# Calculated values of Debye temperature, Young's modulus and elastic constant C44 for crystals of three elements

Calculations with PET-OMat-S, performed in UPET, yield the Debye temperature, Young's modulus and elastic constant C44 of the 16 crystals of three elements listed below.

```
crystal              elastic Debye temperature (K)  Young's modulus (GPa)  C44 (GPa)
TiAl2Ru3 (P-3m1)                               465                  237.3         88
ZrTaC (P3m1)                                   356                  189.6         47
SrEu3O4 (Pm-3m)                                376                  157.3         60
YAl3Ag2 (P6/mmm)                               327                  100.5         45
In2CdSe4 (spinel)                              176                   39.1         22
NbMoN2 (P-6)                                   554                  294.4        120
HfCrN2 (P-6m2)                                 581                  391.0        153
AlGaCo2 (Heusler)                              471                  204.4        123
In4NiCu7 (P-3m1)                               199                   53.1         16
CoNiSn (P3m1)                                  251                   84.8         15
Co3Ni2Pt (I4_1/amd)                            415                  237.3        135
TaCr4C5 (R-3m)                                 648                  343.0        165
AlIn2As3 (I-4m2)                               269                   73.9         38
Mn2Ni3O5 (R-3m)                                574                  215.1         79
Al2SbAs (P3m1)                                 318                   81.0         27
TaGaSi (P3_212)                                394                  218.8         66
```

With respect to the Debye temperature, the extremes are TaCr4C5 at 648 K and In2CdSe4 at 176 K. A higher Debye temperature goes, as a rule, with a higher elastic constant C44. Of Mn2Ni3O5 and Co3Ni2Pt, it is Mn2Ni3O5 that has the higher Debye temperature (574 K, against 415 K for Co3Ni2Pt). Its elastic constant C44, however, is lower: 79 GPa against 135 GPa.